## Table of quasiparticle mass enhancement and maximum instantaneous d-shell moment for crystals of space group I4/mcm

Calculations with PBEsol+DMFT in w2dynamics supplied the quasiparticle mass enhancement and maximum instantaneous d-shell moment shown below for 11 crystals of space group I4/mcm. Structural relaxation had been carried out earlier with r2SCAN. DMFT describes the paramagnet at 600 K. Unlike the other columns, the mean atomic mass comes from the formula rather than from the calculations.

| crystal | mean atomic mass (u) | mass enhancement | max. instantaneous moment of a d shell (μB) |
|---|---|---|---|
| Al5Ni | 32.27 | 1.030 | 1.0 |
| Al5Co | 32.31 | 1.062 | 1.3 |
| Cr2B | 38.27 | 1.245 | 1.9 |
| Mn2C | 40.63 | 2.303 | 2.3 |
| VCdO3 | 42.27 | 1.800 | 1.6 |
| Ni2B | 42.73 | 1.360 | 1.0 |
| Ti2Ni | 51.48 | 1.246 | 1.7 |
| Zr2Ni | 80.38 | 1.049 | 1.0 |
| RuSn2 | 112.83 | 1.135 | 1.5 |
| Hf2Ni | 138.56 | 1.043 | 1.0 |
| Hf2Co | 138.64 | 1.117 | 1.4 |

A mean maximum instantaneous d-shell moment of 1.1 μB is found for the 5 crystals that contain nickel, and one of 1.7 μB for the remainder. On the whole, the quasiparticle mass enhancement is larger where the maximum instantaneous d-shell moment is larger. Compared with Ni2B, Hf2Co has the larger maximum instantaneous d-shell moment (1.4 μB against 1.0 μB) and yet the smaller quasiparticle mass enhancement (1.117 against 1.360). A further exception is found in Cr2B and VCdO3. Although the maximum instantaneous d-shell moment of Cr2B is larger, at 1.9 μB compared with 1.6 μB, its quasiparticle mass enhancement (1.245) is smaller than that of VCdO3 (1.800).